For 12 crystals of space group Pmma, the table gives the band gaps as calculated with HSE06@PBE using GPAW 26.7.0. Structural relaxation preceded these calculations and used PBE. The mean atomic mass is not a calculated result but follows from the formula.

```
crystal,band gap (eV),mean atomic mass (u)
LiSbO2,2.614,40.2
LuYAl2O6,6.352,41.4
KLaZr2O6,5.266,45.6
LaLuAl2O6,6.052,46.4
WMoO6,1.768,47.0
SiGe,0.855,50.4
ZnCdSnO4,1.956,51.5
HfSnO4,4.533,60.2
Sr6SiGeO2,0.779,65.8
KCaIBr2,4.209,73.2
RbCaIBr2,4.411,82.5
CsCaIBr2,4.736,91.9
```

Sorting the table by band gap leaves the mean atomic mass without a clear pattern. The largest band gap is found for LuYAl2O6 and the smallest for Sr6SiGeO2, with 6.352 eV and 0.779 eV.